**Computed lattice parameter a and minimum optical phonon frequency, crystals with the spinel structure that contain oxygen**

Calculations with r2SCAN in the unnamed plane-wave code gave the lattice parameter a and minimum optical phonon frequency shown below for 9 crystals with the spinel structure that contain oxygen. The mean atomic mass is given for reference. It comes from the formula, not from the calculations.

```
crystal	a (Å)	min. optical phonon at Γ (cm⁻¹)	mean atomic mass (u)
Mg2TiO4	8.378	209.9	22.9
Al2CoO4	8.091	200.7	25.3
Ga2CdO4	8.614	133.9	45.1
Na2MoO4	9.067	121.4	29.4
Sc2ZnO4	8.727	115.2	31.3
CaIn2O4	9.280	94.3	47.7
MgIn2O4	8.945	86.5	45.4
MnIn2O4	9.031	84.1	49.8
AlPt2O4	8.648	-432.9	68.7
```

The minimum optical phonon frequency is highest for Mg2TiO4, at 209.9 cm⁻¹, and lowest for AlPt2O4, at -432.9 cm⁻¹. Crystals with a higher mean atomic mass mostly have a lower minimum optical phonon frequency. Ga2CdO4 departs from the tendency relative to Na2MoO4: a higher mean atomic mass (45.1 u against 29.4 u) with a higher minimum optical phonon frequency (133.9 cm⁻¹ against 121.4 cm⁻¹).

Convention for the table: an imaginary phonon frequency is reported as a negative number. Its presence means the structure, in this form, is not stable.